Calculated volume per atom, formation energy and density for crystals of space group R3m

The table lists the volume per atom, formation energy and density of 12 crystals of space group R3m. I calculated all values with LDA in SIESTA 5.4.2.

| crystal | volume per atom (Å³) | formation energy (eV/atom) | density (g/cm³) |
|---|---|---|---|
| TaSiC2 | 11.955 | 0.0793 | 8.093 |
| CdPbTeSe | 27.054 | -0.4091 | 8.074 |
| MgZrNi2Sb2 | 17.837 | -0.5737 | 7.392 |
| AlGaTl2Te2Se2 | 29.196 | -0.2424 | 6.531 |
| AlTlTeSe | 29.153 | -0.2910 | 6.236 |
| GaBSbN | 14.785 | -0.1531 | 6.073 |
| Ti4NbC2N3 | 9.640 | -1.7688 | 6.036 |
| AlGaIn2Sb4 | 31.236 | -0.0992 | 5.405 |
| Ga7As5P2 | 21.653 | -0.3443 | 5.065 |
| MgSnO2 | 14.698 | -2.0169 | 4.943 |
| ZnGaPS | 19.572 | -0.5847 | 4.203 |
| TiSiC2 | 11.457 | -0.0872 | 3.622 |

The formation energy does not follow the density in any clear way here.